For each of 15 point defects in crystals that contain oxygen the table gives gap between filled and empty levels and maximum atomic spin moment from rSCAN calculations run in VASP. Structures were relaxed beforehand with PBEsol.

```
crystal    crystal structure                             defect  gap between filled and empty levels (eV)  max. spin moment of an atom (μB)
HfSi3O8                 C2/m                            12.5% N                                      1.91                             0.630
SiO2                  C222_1                           12.5% As                                      1.52                             0.413
RbTlO                 P4/nmm          N-doped, cell of 24 atoms                                      0.93                             0.586
ZnSnO3                  C2/m                            16.7% N                                      0.71                             0.583
TiPbBi2O6                 R3  Li interstitial, cell of 31 atoms                                      0.52                             0.179
PdSeO4                  C2/c                             25% Ag                                      0.40                             0.432
MgZn4O5                   Cm          N-doped, cell of 30 atoms                                      0.11                             0.372
Na3SbO3                I-43m       Sb vacancy, cell of 27 atoms                                      0.08                             0.721
Ga2O3                   R-3c       Ga vacancy, cell of 39 atoms                                      0.02                             0.470
BaTiO3                   R3m         In-doped, cell of 35 atoms                                      0.00                             0.069
Fe2Se3O9              P6_3/m   H interstitial, cell of 29 atoms                                      0.00                             4.051
CdSnO3                  C2/m       Sn vacancy, cell of 29 atoms                                      0.00                             0.877
Mg2CdO3               I4/mmm       Cd vacancy, cell of 29 atoms                                      0.00                             0.244
ScAl2GaO6                 R3       Ga vacancy, cell of 39 atoms                                      0.00                             0.440
LiTaGeO5                C2/c         In-doped, cell of 32 atoms                                      0.00                             0.159
```

The table shows no clear relation between maximum atomic spin moment and gap between filled and empty levels.